Degree of spin polarisation near the Fermi level and density of states near the Fermi level, crystals that contain hydrogen

Entries: 13 crystals that contain hydrogen. For each, degree of spin polarisation near the Fermi level and density of states near the Fermi level as calculated with PBEsol (VASP 6.6.1).

| crystal | structure | degree of spin polarisation (%) | DOS within 0.2 eV of the Fermi level (states/eV per atom) |
|---|---|---|---|
| TiHClO | Pmm2 | 4.19 | 0.420 |
| VHO2 | Cmcm | 98.90 | 0.583 |
| ZrVH3 | Cmcm | 14.10 | 0.568 |
| FeCuH4 | Cmmm | 64.33 | 0.435 |
| VAlHN2 | P-6m2 | 38.57 | 0.252 |
| TiCuPbH6 | F-43m | 65.28 | 0.428 |
| FeHSe2 | Pnnm | 8.12 | 0.452 |
| KPrH2 | P-3m1 | 73.50 | 1.917 |
| Cs2TiInH6 | Fm-3m | 99.99 | 0.638 |
| CoH | rock salt | 55.64 | 0.623 |
| ScCoH2 | Pmmm | 0.29 | 0.617 |
| BaTiCuH6 | F-43m | 86.77 | 0.856 |
| Li4VH4 | I4/m | 99.37 | 0.057 |

Of all entries, KPrH2 has the highest density of states near the Fermi level and Li4VH4 the lowest (1.917 states/eV per atom and 0.057 states/eV per atom). Degree of spin polarisation near the Fermi level and density of states near the Fermi level show no consistent trend here.